# Antimony-doped crystals compared by distance to the site's neighbours and substitution energy

Listed here are 9 antimony-doped crystals with their distance to the site's neighbours and substitution energy, all calculated at the SevenNet-0+D3(BJ) level using SevenNet.

```
crystal      crystal structure                                                                 defect  mean distance to neighbours (Å)  substitution energy (eV)
Si3Ge3N8                  Imm2                                             Sb-doped, cell of 28 atoms                           2.0860                     2.427
SiS2                    P2_1/c                                             Sb-doped, cell of 36 atoms                           2.4811                     1.867
SnS2                 CdI2 type                                             Sb-doped, cell of 27 atoms                           2.5748                     0.777
SiSn               zinc blende                                             Sb-doped, cell of 32 atoms                           2.5995                     0.200
Ga2TeSe                   P3m1                                             Sb-doped, cell of 48 atoms                           2.6058                     1.094
GaInTeSe                  P3m1                                             Sb-doped, cell of 32 atoms                           2.6098                     0.718
CdHgSeS                    R3m   Sb-doped, −1.5% biaxial strain in the (0001) plane, cell of 28 atoms                           2.6620                     0.244
GaIn3Te2Se2               P3m1                                             Sb-doped, cell of 32 atoms                           2.6641                     0.767
Te                          C2  Sb-doped, +1.5% biaxial strain in the (11-20) plane, cell of 24 atoms                           3.1013                    -0.173
```

In most cases a crystal with a larger distance to the site's neighbours has a lower substitution energy. Compare Sb-doped GaIn3Te2Se2 and Sb-doped SiSn: 2.6641 Å against 2.5995 Å for the distance to the site's neighbours, but 0.767 eV against 0.200 eV for the substitution energy, so the substitution energy of Sb-doped GaIn3Te2Se2 is higher despite its larger distance to the site's neighbours.

The substitution energy ranges from -0.173 eV for Sb-doped Te to 2.427 eV for Sb-doped Si3Ge3N8. The mean substitution energy is 1.498 eV for the 3 crystals that contain silicon and 0.571 eV for the others. Defect energies refer to neutral defects, with atoms exchanged with the pure elements.